All values in the table come from PW91 calculations in Quantum ESPRESSO, and they cover the minimum direct gap and lattice parameter a of 15 crystals with the rock-salt structure.

\begin{tabular}{lrr}
\hline
crystal & minimum direct gap (eV) & a (Å) \\
\hline
MgO & 4.567 & 4.246 \\
ZnO & 2.050 & 4.324 \\
YN & 0.612 & 4.902 \\
MgS & 3.598 & 5.233 \\
LiBr & 4.915 & 5.509 \\
AgCl & 2.908 & 5.595 \\
AgBr & 2.429 & 5.825 \\
PbS & 0.481 & 5.997 \\
LiI & 4.260 & 6.017 \\
AgI & 2.269 & 6.145 \\
PbSe & 0.422 & 6.204 \\
KCl & 5.118 & 6.351 \\
NaI & 3.579 & 6.531 \\
KI & 3.874 & 7.172 \\
RbI & 3.802 & 7.476 \\
\hline
\end{tabular}

The lattice parameter a and the minimum direct gap don't seem to be related in any clear way here. In the series LiI 4.260 eV, NaI 3.579 eV, KI 3.874 eV, RbI 3.802 eV, only one element changes, moving down its group, but the minimum direct gap does not move in one direction. KCl has the largest minimum direct gap in the table, at 5.118 eV, and PbSe the smallest, at 0.422 eV.